Mean nearest-neighbour distance, band gap and density for a set of crystals that contain zinc

For 9 crystals that contain zinc, the mean nearest-neighbour distance, band gap and density below were computed with r2SCAN+rVV10 using the unnamed code.

| crystal | structure | mean nearest-neighbour distance (Å) | band gap (eV) | density (g/cm³) |
|---|---|---|---|---|
| Mg3ZnO4 | R-3m | 2.0985 | 4.14 | 4.5 |
| ZnWO4 | C2/c | 1.8409 | 3.53 | 7.4 |
| Mg4Zn2CdO7 | C2/m | 2.0660 | 2.29 | 5.4 |
| CdZnS2 | P3m1 | 2.3774 | 1.86 | 4.5 |
| InGaZnO4 | R3m | 1.9756 | 1.74 | 6.4 |
| ZnSnAsP | Cc | 2.4261 | 0.80 | 5.1 |
| Mg5ZnTe6 | P-31m | 2.9288 | 0.30 | 5.2 |
| LaZn3C2 | P6/mmm | 2.3907 | 0.00 | 7.3 |
| ZnHg2SeS2 | P3m1 | 2.4692 | 0.00 | 6.9 |

The mean nearest-neighbour distance mostly falls as the band gap rises: a larger band gap tends to come with a smaller mean nearest-neighbour distance. The trend fails for Mg3ZnO4 against InGaZnO4. With the larger band gap (4.14 eV against 1.74 eV), Mg3ZnO4 has the larger mean nearest-neighbour distance (2.0985 Å against 1.9756 Å).